### Crystals that contain tin, calculated Poisson's ratio, volume per atom and elastic constant C12

The table lists Poisson's ratio, volume per atom and elastic constant C12 for 8 crystals that contain tin, calculated with PW91 in VASP.

```
crystal       structure  Poisson's ratio  volume per atom (Å³)  C12 (GPa)
SnPbTe2          P4/mmm           0.2365                  34.2      43.47
SiSn5             P-3m1           0.2727                  33.9      28.49
SiSn2Pb           P-4m2           0.2889                  33.8      21.80
Si7Ge8Sn          P-4m2           0.2081                  23.0      19.78
Si6GeSn             R3m           0.2210                  22.6      41.93
TiNiSn     half-Heusler           0.2738                  17.6      77.77
SrSn2PbO6         Fm-3m           0.2598                  13.9      86.13
SrCaSn2O6         Fm-3m           0.2562                  13.7      78.96
```

Of all entries, SiSn2Pb has the highest Poisson's ratio (0.2889) and Si7Ge8Sn the lowest (0.2081). No clear link between Poisson's ratio and elastic constant C12 appears here.